Formation energy, density, mean nearest-neighbour distance and effective electron mass in crystals that contain cadmium

The table holds calculated formation energy, density, mean nearest-neighbour distance and effective electron mass. It covers 7 crystals that contain cadmium. The calculations used LDA in VASP.

```
crystal              formation energy (eV/atom)  density (g/cm³)  mean nearest-neighbour distance (Å)  electron mass (mₑ)
Mg4CdNiO6 (P2/m)                          −2.37             5.26                               2.0767               2.098
Zn4CdSnO6 (R3)                            −1.55             6.39                               1.9914               1.358
Li6CdCl8 (Fm-3m)                          −1.86             2.85                               2.5187               0.423
MgAl2Ga2CdO8 (Imm2)                       −2.68             5.30                               1.9390               0.303
ScCdS2Cl (P2/m)                           −1.23             4.02                               2.5241               0.264
AlCdS2Cl (P2/m)                           −0.86             3.68                               2.4172               0.238
Al4Cd2Se7S (R3m)                          −0.82             5.02                               2.5118               0.117
```

The largest effective electron mass belongs to Mg4CdNiO6, at 2.098 mₑ. The smallest effective electron mass belongs to Al4Cd2Se7S, at 0.117 mₑ. There is a negative tendency. Where the formation energy is higher, the effective electron mass is mostly smaller. Not every pair fits. For Zn4CdSnO6 the formation energy is −1.55 eV/atom and the effective electron mass is 1.358 mₑ. For MgAl2Ga2CdO8 they are −2.68 eV/atom and 0.303 mₑ. The effective electron mass of Zn4CdSnO6 is larger, although its formation energy is higher.